# Table of mean nearest-neighbour distance, density and formation energy for crystals of three elements

This entry covers 12 crystals of three elements. Their mean nearest-neighbour distance, density and formation energy were calculated with PBE+D3, using GPAW. The mean atomic mass is given for reference. It follows from the formula alone.

```
crystal	structure	mean nearest-neighbour distance (Å)	density (g/cm³)	mean atomic mass (u)	formation energy (eV/atom)
HgZnTe2	P3m1	2.694	6.863	130.3	-0.26
CsSnI3	cubic perovskite	3.373	4.343	126.5	-1.25
ZnCdTe2	P3m1	2.689	5.750	108.2	-0.41
Rb2KBi	F-43m	3.846	3.972	104.8	-0.37
GaIn2As3	I-4m2	2.575	5.394	87.4	-0.27
MgZnTe2	P3m1	2.680	4.667	86.2	-0.63
Al2BiAs	P3m1	2.570	5.089	84.5	-0.13
GaInAs2	R3m	2.524	5.323	83.6	-0.28
AlGa2As3	P3m1	2.474	4.629	65.2	-0.40
GeSeS	P3m1	2.489	4.702	61.2	-0.21
ZnSnN2	R3m	2.051	6.396	53.0	0.08
GaCuCl4	P2/m	2.409	3.550	45.8	-0.89
```

Rb2KBi has the largest mean nearest-neighbour distance in the table, at 3.846 Å. ZnSnN2 has the smallest, at 2.051 Å. The mean atomic mass and the mean nearest-neighbour distance tend to rise together. Some crystals do not follow this. HgZnTe2 has a higher mean atomic mass than Rb2KBi, at 130.3 u against 104.8 u. Yet its mean nearest-neighbour distance is smaller, at 2.694 Å against 3.846 Å.